### Films that contain cobalt: surface energy, work function and maximum atomic spin moment

For 8 films that contain cobalt we compute the surface energy, work function and maximum atomic spin moment with PBEsol, using the unnamed code, and collect the results in the table below.

```
crystal         crystal structure    film  surface energy (J/m²)  work function (eV)  max. spin moment of an atom (μB)
CoW(11-20)                WC type   4.0 Å                   3.06                4.30                             1.179
CoCu2Ru(11-20)               P3m1   3.9 Å                   2.49                4.47                             1.736
FeCoB(110)                   Fmmm   3.6 Å                   2.98                4.51                             2.341
CoCu3(001)                   C2/c   5.3 Å                   2.14                4.78                             1.652
CoCu4(100)                   C2/m   7.3 Å                   2.10                4.80                             1.552
Co3Ni2Pt(001)            I4_1/amd  10.5 Å                   2.88                4.83                             1.962
TiCo3(111)             Cu3Au type  10.2 Å                   2.65                4.96                             1.298
Co3B(001)                    Pnma  10.9 Å                   3.06                5.04                             1.552
```

Among these crystals, FeCoB(110) has the largest maximum atomic spin moment, 2.341 μB, and CoW(11-20) the smallest, 1.179 μB. In this table the maximum atomic spin moment and the surface energy show no clear relation.